For 10 crystals that contain oxygen, the densities of states near the Fermi level were calculated with LDA using CP2K 2026.2, and the results are collected in the following table. Relaxed structures were taken from a prior step with PBE. No calculation is needed for the mean atomic mass, which is given by the formula.

```
crystal             mean atomic mass (u)  DOS within 0.2 eV of the Fermi level (states/eV per atom)
Ga2CO (P3m1)                          42                                                       0.13
La2ScTiO6 (P4/mmm)                    47                                                       0.33
CuAgO2 (C2/m)                         51                                                       0.38
MnCrO3 (R3)                           31                                                       0.40
Ti4O5 (I4/m)                          30                                                       0.44
YTiO3 (P3m1)                          37                                                       0.49
FeO (NiAs type)                       36                                                       0.53
VO2 (rutile)                          28                                                       0.54
VO2 (P4_2/mnm)                        28                                                       0.54
CrFeO3 (R32)                          31                                                       1.73
```

In most cases, a crystal with a higher density of states near the Fermi level has a lower mean atomic mass. Compared with Ga2CO, CuAgO2 has the higher density of states near the Fermi level (0.38 states/eV per atom against 0.13 states/eV per atom). Even so, its mean atomic mass is higher: 51 u against 42 u. Among these crystals, the highest density of states near the Fermi level belongs to CrFeO3 (1.73 states/eV per atom) and the lowest density of states near the Fermi level to Ga2CO (0.13 states/eV per atom).